Computed gap between filled and empty levels and defect formation energy of selected point defects in crystals that contain hafnium

This table covers 11 point defects in crystals that contain hafnium. For each of them it gives the gap between filled and empty levels and defect formation energy. The values come from PBE+D3(BJ) calculations run in the unnamed plane-wave code.

| crystal | crystal structure | defect | gap between filled and empty levels (eV) | defect formation energy (eV) |
|---|---|---|---|---|
| Hf3TiSe4S4 | P3m1 | S-on-Se antisite (site 1 of 4), cell of 48 atoms | 0.1 | -0.576 |
| Hf2SeS3 | P3m1 | S interstitial, cell of 25 atoms | 0.6 | 1.217 |
| ZrHf3Se3S5 | Cm | Zr-on-Hf antisite (next to 5 S and 1 Se), cell of 24 atoms | 0.4 | 0.024 |
| Hf3Se5S | Cm | Se vacancy (site 2 of 5), cell of 26 atoms | 0.0 | 3.509 |
| ZrHf2Se6 | R-3 | Zr interstitial, cell of 37 atoms | 0.0 | -1.490 |
| HfBrN | Pmmn | N-on-Br antisite, cell of 24 atoms | 0.2 | 5.422 |
| HfSn3S8 | Cm | S vacancy (site 8 of 8), cell of 23 atoms | 0.0 | 1.770 |
| Hf2Se3S | P3m1 | S-on-Se antisite (site 3 of 3), cell of 24 atoms | 0.4 | -0.553 |
| HfTe5 | Cmcm | Hf vacancy, cell of 35 atoms | 0.0 | 1.583 |
| HfSn2SeS5 | P3m1 | Hf-on-Sn antisite (next to 6 S), cell of 36 atoms | 0.2 | -2.844 |
| HfSnSe2S2 | P3m1 | Hf interstitial, cell of 25 atoms | 0.0 | -1.546 |

Sorting the crystals by gap between filled and empty levels does not put them in any clear order of defect formation energy.

The energies are for neutral defects. The pure elements serve as the source and sink of exchanged atoms.